Values of band gaps for 6 crystals that contain lutetium. They were calculated in SIESTA with vdW-DF. Structures were relaxed with PBE before these calculations. Mean atomic mass comes from the formula alone, not from the calculations.

```
crystal	structure	band gap (eV)	mean atomic mass (u)
LuScSi2O7	C2	4.6	35.28
LuScSiGeO7	P1	4.6	39.33
LuScGe2O7	C2	4.0	43.38
Lu2Sc3N5	Immm	0.0	55.48
LuAlO3	I4/mcm	4.2	49.99
LaLuTa2S8	Cm	0.5	77.69
```

There is a tendency here. Crystals with a higher mean atomic mass usually have a smaller band gap. Compare LuAlO3 with LuScGe2O7. LuAlO3 has the higher mean atomic mass (49.99 u against 43.38 u), but its band gap is larger (4.2 eV against 4.0 eV).

Whether each crystal can be made is not shown by calculations like these. Some may exist only on paper.